Computed values of density, volume per atom and formation energy for crystals that contain selenium

The table below lists the density, volume per atom and formation energy of 8 crystals that contain selenium, calculated with r2SCAN in the unnamed code.

| crystal | density (g/cm³) | volume per atom (Å³) | formation energy (eV/atom) |
|---|---|---|---|
| Al2Se3 (Immm) | 4.52 | 21.35 | -0.834 |
| LiSbSe2 (Pmmn) | 5.09 | 23.37 | -0.705 |
| AlInSe2 (Pmmm) | 5.19 | 23.99 | -0.574 |
| ZnCd2Se2S (I-4m2) | 5.20 | 25.56 | -0.801 |
| Zn2CdSe3 (I2_12_12_1) | 5.99 | 22.18 | -0.660 |
| Zr4Se3S (Pm-3m) | 6.62 | 19.86 | -1.250 |
| Sn2Pb2Se3S (I4/mmm) | 6.89 | 27.75 | -0.538 |
| SnPbTeSe (P4/mmm) | 7.11 | 31.10 | -0.436 |

The formation energy ranges from -1.250 eV/atom for Zr4Se3S to -0.436 eV/atom for SnPbTeSe. In most cases, a crystal with a higher formation energy also has a larger volume per atom. The tendency does not hold for Zn2CdSe3 and ZnCd2Se2S. Although the formation energy of Zn2CdSe3 is higher (-0.660 eV/atom, compared with -0.801 eV/atom), its volume per atom of 22.18 Å³ is smaller than the 25.56 Å³ of ZnCd2Se2S. Taking the 3 crystals that contain sulfur as a group gives a mean formation energy of -0.863 eV/atom, compared with -0.642 eV/atom for the rest of the table.